## Elastic constant C12, lattice parameter a and shear modulus of crystals with the Heusler structure: calculated values

The following table holds the elastic constant C12, lattice parameter a and shear modulus of 14 crystals with the Heusler structure. The values come from calculations in UPET 0.3.1 with PET-OMAD-S.

```
crystal  C12 (GPa)  a (Å)  shear modulus (GPa)
KLi2Sb        11.1   7.11                 14.9
Li2AgAu       57.3   6.15                 16.2
LiZn2Au       88.7   6.11                 21.6
LiCd2Pt       91.4   6.44                 22.8
LiCu2Ge       91.8   5.80                 37.2
LiPd2Bi       96.7   6.45                 13.9
LiIn2Ir      100.1   6.45                 37.9
ScInNi2      109.1   6.18                 50.6
ZrZnCu2      114.0   6.12                 33.9
LiAl2Ir      116.5   5.99                 55.0
ScGaNi2      122.1   5.96                 43.8
LiGa2Ir      122.8   6.01                 33.9
TaGaNi2      191.7   5.91                 32.6
AlRu2Mo      217.0   6.05                 88.2
```

In the table, the shear modulus of AlRu2Mo (88.2 GPa) is the highest, and that of LiPd2Bi (13.9 GPa) the lowest. Ordering the crystals by shear modulus shows that the elastic constant C12 is generally higher where the shear modulus is higher.

ScInNi2 and TaGaNi2 depart from this tendency. The shear modulus of ScInNi2 is higher (50.6 GPa against 32.6 GPa), but its elastic constant C12 is lower (109.1 GPa against 191.7 GPa). In LiAl2Ir 55.0 GPa, LiGa2Ir 33.9 GPa, LiIn2Ir 37.9 GPa, only one element changes, down its group, and the shear modulus changes direction along the way. The 9 crystals that contain lithium have a mean shear modulus of 28.2 GPa, the others a mean of 49.8 GPa.